### Formation energy, effective hole mass and volume per atom of crystals of space group R3

The table below lists the formation energy, effective hole mass and volume per atom of 18 crystals of space group R3, calculated with PBEsol in VASP. Calculations of this kind do not show whether all of these crystals can be made. Some of them exist only on paper.

<table>
<tr><th>crystal</th><th>formation energy (eV/atom)</th><th>hole mass (mₑ)</th><th>volume per atom (Å³)</th></tr>
<tr><td>K6NbAsSe8</td><td>-0.925</td><td>1.22</td><td>30.94</td></tr>
<tr><td>K6NbPSe8</td><td>-0.952</td><td>1.20</td><td>30.72</td></tr>
<tr><td>Cd6TeSe5</td><td>-0.522</td><td>0.16</td><td>29.17</td></tr>
<tr><td>MgZn5Te6</td><td>-0.457</td><td>0.25</td><td>28.85</td></tr>
<tr><td>Mg3Al2S6</td><td>-1.238</td><td>1.89</td><td>22.70</td></tr>
<tr><td>Zn5CdSe4S2</td><td>-0.669</td><td>0.29</td><td>22.20</td></tr>
<tr><td>KLiTaNbS6</td><td>-0.960</td><td>1.02</td><td>20.73</td></tr>
<tr><td>KLiTa2S6</td><td>-0.976</td><td>0.97</td><td>20.61</td></tr>
<tr><td>Ba2SrAl3Ge3H3</td><td>-0.564</td><td>1.03</td><td>20.04</td></tr>
<tr><td>CsHgAs3O6</td><td>-1.182</td><td>0.93</td><td>19.96</td></tr>
<tr><td>La2ScInO6</td><td>-3.103</td><td>1.63</td><td>13.70</td></tr>
<tr><td>MgZn3Cd2O6</td><td>-1.509</td><td>0.40</td><td>13.19</td></tr>
<tr><td>LaSc2FeO6</td><td>-2.938</td><td>3.46</td><td>12.20</td></tr>
<tr><td>BaFe2SnO6</td><td>-1.727</td><td>1.77</td><td>12.13</td></tr>
<tr><td>HfTiCd2O6</td><td>-2.464</td><td>1.90</td><td>11.88</td></tr>
<tr><td>Sc3In3WO12</td><td>-2.562</td><td>1.84</td><td>11.80</td></tr>
<tr><td>LaAlGa2O6</td><td>-2.569</td><td>1.92</td><td>10.79</td></tr>
<tr><td>Al4GaBi3O12</td><td>-2.228</td><td>2.51</td><td>10.58</td></tr>
</table>

The data suggest that formation energy and volume per atom are linked, in the sense that a larger volume per atom is mostly found together with a higher formation energy. A counterexample is provided by Al4GaBi3O12 and La2ScInO6. The former has the higher formation energy, -2.228 eV/atom as opposed to -3.103 eV/atom, but the smaller volume per atom, 10.58 Å³ as opposed to 13.70 Å³. Another case of this kind concerns Ba2SrAl3Ge3H3 and Mg3Al2S6. The formation energy of Ba2SrAl3Ge3H3, at -0.564 eV/atom, is higher than the -1.238 eV/atom found for Mg3Al2S6. Nevertheless, its volume per atom is smaller, with 20.04 Å³ compared with 22.70 Å³.